# Calculated surface energy and mean nearest-neighbour distance of films with (11-20) faces

Calculated values of the surface energy and mean nearest-neighbour distance are reported for 9 films with (11-20) faces. UPET was used throughout, with PET-OMat-S as the method.

```
crystal            crystal structure    film  surface energy (J/m²)  mean nearest-neighbour distance (Å)
GaBN2(11-20)                    P3m1   5.7 Å                  -0.02                                 1.56
ZnCdSeS(11-20)                   R3m  10.0 Å                   0.19                                 2.45
ZnTe(11-20)                   P6_422   7.1 Å                   0.25                                 2.62
GaAlSb2(11-20)                   R3m  11.0 Å                   0.50                                 2.68
GaIn3P4(11-20)                   R3m   8.2 Å                   0.57                                 2.48
Si3Ge4C(11-20)                   R3m   7.5 Å                   0.62                                 2.22
Al2In2CoAu(11-20)               R-3m   4.2 Å                   0.90                                 2.56
BeSiP2(11-20)                    R3m   7.2 Å                   0.93                                 2.16
Al2CoCu3(11-20)                 R-3m   5.8 Å                   1.13                                 2.35
```

Within this set, the surface energy and the mean nearest-neighbour distance appear to be unrelated. The highest surface energy in the table is found for Al2CoCu3(11-20) (1.13 J/m²), and the lowest for GaBN2(11-20) (-0.02 J/m²). Averaged over the 3 crystals that contain aluminium, the surface energy is 0.84 J/m². For the rest of the table, the average is 0.42 J/m².